Comparing formation energy, band gap, mean nearest-neighbour distance and density across crystals of space group Fm-3m that contain rhenium

The table gives calculated values for 7 crystals of space group Fm-3m that contain rhenium. It shows the formation energy, band gap, mean nearest-neighbour distance and density. We used PBEsol in GPAW for all of them.

\begin{tabular}{lrrrr}
\hline
crystal & formation energy (eV/atom) & band gap (eV) & mean nearest-neighbour distance (Å) & density (g/cm³) \\
\hline
K2ReCl6 & -1.3393 & 0.7 & 2.5911 & 3.4 \\
Cs2ReCl6 & -1.4148 & 0.9 & 2.6322 & 4.2 \\
Ca2ScReO6 & -2.6545 & 0.0 & 2.1022 & 5.5 \\
Sr2ScReO6 & -2.7595 & 0.0 & 2.1221 & 6.6 \\
Ba2NaReO6 & -2.3660 & 2.0 & 2.1250 & 6.8 \\
NaRePb2O6 & -1.4339 & 1.4 & 2.1007 & 9.0 \\
AlRe3 & 0.0258 & 0.0 & 2.6492 & 17.0 \\
\hline
\end{tabular}

The mean nearest-neighbour distance does not tell us much about the band gap in this table. There is no clear pattern. Band gaps from PBEsol are usually smaller than measured ones.